### Band gap and energy above the bulk across single layers

We ran revPBE+D3(BJ) in CP2K on 9 single layers. What came out is the band gap and energy above the bulk you see in the table.

| crystal | band gap (eV) | energy above the bulk (J/m²) |
|---|---|---|
| CdCl2 | 4.084 | 0.278 |
| SnPbO2 | 2.807 | 0.599 |
| PbO | 2.565 | 0.579 |
| BiIO | 1.639 | 0.506 |
| Zn2GeP2Cl2 | 1.172 | 0.556 |
| Sn2SeS3 | 1.087 | 0.546 |
| BiSbTe2Se | 0.841 | 0.679 |
| GeSnSe2S2 | 0.351 | 0.614 |
| CuSnO2 | 0.000 | 0.607 |

Put the energy above the bulk next to the band gap. Mostly, when one goes up, the other goes down. The trend isn't perfect. Compare SnPbO2 with Sn2SeS3. Energy above the bulk: 0.599 J/m² and 0.546 J/m². Band gap: 2.807 eV and 1.087 eV. So SnPbO2 has the higher energy above the bulk, but its band gap is larger. One more case is BiSbTe2Se against CuSnO2. The energy above the bulk goes 0.679 J/m² for BiSbTe2Se and 0.607 J/m² for CuSnO2. The band gap goes 0.841 eV for BiSbTe2Se and 0.000 eV for CuSnO2. So BiSbTe2Se has the higher energy above the bulk, but its band gap is larger. SnPbO2 and CuSnO2 have nearly equal energies above the bulk, 0.599 J/m² and 0.607 J/m². Their band gaps differ clearly, 2.807 eV and 0.000 eV.